### Table: gap between filled and empty levels and outward shift of the neighbours of point defects in crystals that contain selenium

Runs in CP2K 2026.2 with rev-vdW-DF2 gave the gap between filled and empty levels and outward shift of the neighbours of the 9 point defects in crystals that contain selenium listed in the table.

| crystal | crystal structure | defect | gap between filled and empty levels (eV) | mean outward shift of neighbours (Å) |
|---|---|---|---|---|
| Ge2PbTe2Se | P3m1 | Te vacancy (6-fold site), cell of 23 atoms | 0.40 | -0.19 |
| Se | P3_121 | Se vacancy, +3% biaxial strain in the (0001) plane, cell of 26 atoms | 0.16 | -0.17 |
| W3MoTe4Se4 | Pm | Te vacancy (site 1 of 4), cell of 23 atoms | 0.00 | -0.07 |
| Mo4Te6SeS | Pm | Te vacancy (site 3 of 6), cell of 23 atoms | 0.00 | -0.04 |
| W2Mo2SeS7 | Pm | W-on-Mo antisite (next to 5 S and 1 Se), cell of 24 atoms | 0.88 | -0.01 |
| WMo3Se5S3 | P3m1 | S vacancy (site 1 of 3), cell of 35 atoms | 0.08 | 0.02 |
| WMoTe2Se2 | P3m1 | Te-on-Se antisite (next to 3 W), cell of 24 atoms | 0.66 | 0.06 |
| GeSb2Se4 | R3m | Sb-on-Ge antisite, cell of 28 atoms | 0.00 | 0.06 |
| SnPbTeSe | R3m | Pb vacancy, cell of 27 atoms | 0.00 | 0.07 |

The mean gap between filled and empty levels was 0.41 eV among the 4 crystals that contain tungsten and 0.11 eV among the rest. No clear tendency linked the outward shift of the neighbours to the gap between filled and empty levels among these crystals.